# The gap between filled and empty levels and defect formation energy of point defects in crystals that contain aluminium

Here we compare 20 point defects in crystals that contain aluminium. For each, the table gives the gap between filled and empty levels and defect formation energy. These were calculated with r2SCAN+D3(BJ)-ATM, using the unnamed code.

| crystal | crystal structure | defect | gap between filled and empty levels (eV) | defect formation energy (eV) |
|---|---|---|---|---|
| ScZnAlO4 | R3m | O vacancy (next to 1 Al and 3 Zn), −3% biaxial strain in the (0001) plane, cell of 27 atoms | 3.09 | 4.301 |
| AlGa2InO6 | R3 | O interstitial, cell of 41 atoms | 2.98 | 2.470 |
| Al2Ga2SnO8 | C2/m | O vacancy (site 3 of 4), cell of 38 atoms | 2.44 | 6.393 |
| AlP | wurtzite | O interstitial, cell of 49 atoms | 2.09 | -1.840 |
| AlN | wurtzite | H interstitial, cell of 37 atoms | 0.84 | 2.966 |
| GaAlN2 | Cm | Ga interstitial, cell of 49 atoms | 0.77 | 9.497 |
| AlGaInSb3 | Imm2 | Ga-on-In antisite, cell of 30 atoms | 0.63 | -0.012 |
| Al2In2AsP3 | Amm2 | As-on-Al antisite (next to 4 P), cell of 32 atoms | 0.50 | 2.959 |
| Sc2AlInO6 | R3 | Al vacancy, cell of 39 atoms | 0.40 | 13.345 |
| AlGaB4N6 | Cm | N vacancy (site 4 of 6), cell of 35 atoms | 0.34 | 4.958 |
| ScAlIn2O6 | P-6m2 | Sc vacancy, cell of 39 atoms | 0.34 | 13.975 |
| AlInO3 | R3c | Al vacancy, cell of 39 atoms | 0.03 | 13.258 |
| AlIn5As6 | Cm | Al interstitial, cell of 37 atoms | 0.00 | 3.283 |
| ScAl3N4 | Pm-3m | N vacancy (next to 4 Al and 2 Sc), cell of 31 atoms | 0.00 | 4.900 |
| Al3Ga2InN6 | Pm | Ga interstitial, cell of 25 atoms | 0.00 | 8.343 |
| ScAlN2 | C2/m | Al vacancy (site 2 of 2), cell of 23 atoms | 0.00 | 8.362 |
| AlIn3P4 | P-43m | Li interstitial, cell of 33 atoms | 0.00 | 0.505 |
| Al2O3 | R3m | Al vacancy (5-fold site), cell of 34 atoms | 0.00 | 4.087 |
| Sc3AlN4 | R-3m | N vacancy (next to 6 Sc), cell of 31 atoms | 0.00 | 4.477 |
| Al2InP3 | P3m1 | P vacancy (next to 1 Al and 3 In), −2.4% biaxial strain in the (0001) plane, cell of 23 atoms | 0.00 | 2.225 |

For these crystals, the gap between filled and empty levels and the defect formation energy appear unrelated. Among the crystals that contain oxygen, 7 in all, the mean gap between filled and empty levels is 1.33 eV. Among the remaining ones it is 0.40 eV. The defects are neutral. Their energies are for atoms exchanged with the pure elements.